**Calculated maximum atomic spin moment and maximum gap near the Fermi level of point defects in crystals that contain oxygen**

Below are maximum atomic spin moment and maximum gap near the Fermi level of 8 point defects in crystals that contain oxygen, all computed with PBE using SIESTA. Structures were relaxed beforehand with PBEsol.

| crystal | crystal structure | defect | max. spin moment of an atom (μB) | max. gap near the Fermi level (eV) |
|---|---|---|---|---|
| W3MoO12 | P4 | H interstitial, cell of 33 atoms | 0.71 | 0.704 |
| NaNO2 | Imm2 | Se-doped, cell of 32 atoms | 0.47 | 0.949 |
| BAsO4 | I-4 | As vacancy, cell of 29 atoms | 0.23 | 2.225 |
| Lu2O3 | P-3m1 | Pb-doped, −1.5% biaxial strain in the (0001) plane, cell of 30 atoms | 0.22 | 3.010 |
| MgTi2CdO6 | R3 | Ta-doped, cell of 40 atoms | 0.13 | 3.216 |
| MgZnAl4O8 | F-43m | 12.5% N | 0.58 | 3.358 |
| LiNbO3 | R-3 | Mg-doped, cell of 40 atoms | 0.12 | 3.788 |
| SiO2 | Ima2 | Si vacancy, cell of 47 atoms | 0.88 | 4.603 |

Across these crystals, the maximum gap near the Fermi level says little about the maximum atomic spin moment. The Si vacancy in SiO2 shows the largest maximum atomic spin moment here (0.88 μB), while Mg-doped LiNbO3 shows the smallest (0.12 μB).